Crystals of space group C2/m, computed formation energy and maximum atomic spin moment

Calculations with PBE in VASP 6.6.1 were carried out for 11 crystals of space group C2/m. The table gives the resulting formation energy and maximum atomic spin moment. The mean atomic mass listed in the table is not a calculated result. It follows directly from the chemical formula.

```
crystal    formation energy (eV/atom)  max. spin moment of an atom (μB)  mean atomic mass (u)
MnRu3O8                        -1.209                              2.56                 40.51
Na2CoSnO4                      -1.442                              2.57                 35.95
Ba2NdNbO6                      -3.034                              2.80                 60.78
Ni4Pt3                         -0.035                              0.76                117.14
Na2HfCoO4                      -2.115                              2.56                 43.42
Mg7Al3Ni8                      -0.300                              0.00                 40.03
V2Cu2O7                        -1.714                              0.49                 31.00
BaMnCu9P4                      -0.239                              3.17                 59.21
La4NiPdO8                      -2.517                              1.21                 60.62
V6Fe11B5                       -0.233                              1.92                 44.27
Sc2CoGe2                       -0.754                              0.00                 58.82
```

No clear relation between the formation energy and the maximum atomic spin moment is apparent in this table. The 3 crystals that contain nickel have a mean maximum atomic spin moment of 0.66 μB, the remaining ones a mean of 2.01 μB.